Computed mean nearest-neighbour distance and surface energy for films that contain titanium

I computed the mean nearest-neighbour distance and surface energy for 17 films that contain titanium with PET-OMAD-S, using UPET 0.3.1, and collect the results in the following table.

```
crystal,crystal structure,film,mean nearest-neighbour distance (Å),surface energy (J/m²)
TiO2(001),rutile,5.9 Å,1.791,1.10
Hf3TiNb2N6(100),C2/m,20.0 Å,2.167,1.20
TiZnPd2(110),P4/mmm,9.1 Å,2.596,1.34
ZrTi4N5(001),I4/m,4.3 Å,2.054,1.35
TiPdSi2(100),Pmn2_1,9.8 Å,2.482,1.38
ZrHfTiN3(010),Imm2,4.4 Å,2.125,1.39
TiTaSi4(100),C2/m,6.8 Å,2.547,1.49
Ti2SiGe3(100),C2,6.4 Å,2.558,1.67
ZrTi2O(100),Cmmm,11.7 Å,2.113,1.68
TiSiC2(11-20),P6_3mc,8.0 Å,1.885,1.91
TiC(001),rock salt,8.6 Å,2.109,1.99
TiPtGe(110),half-Heusler,6.3 Å,2.502,2.00
TiV4Si3(101),I4/mcm,8.5 Å,2.450,2.32
ZrTiSi2(010),Pmn2_1,6.7 Å,2.499,2.46
ZrTiC2(010),Pmmn,9.6 Å,2.012,2.90
TiW7(010),Cmmm,4.5 Å,2.598,3.14
Ti4C3N(11-20),R-3m,6.0 Å,1.984,3.63
```

In this table Ti4C3N(11-20) has the highest surface energy, 3.63 J/m², and TiO2(001) the lowest, 1.10 J/m². Knowing the mean nearest-neighbour distance of a crystal in this table tells me little about its surface energy. Of the crystals in the table, 4 contain carbon. Their mean surface energy is 2.61 J/m², against 1.73 J/m² for the remaining ones.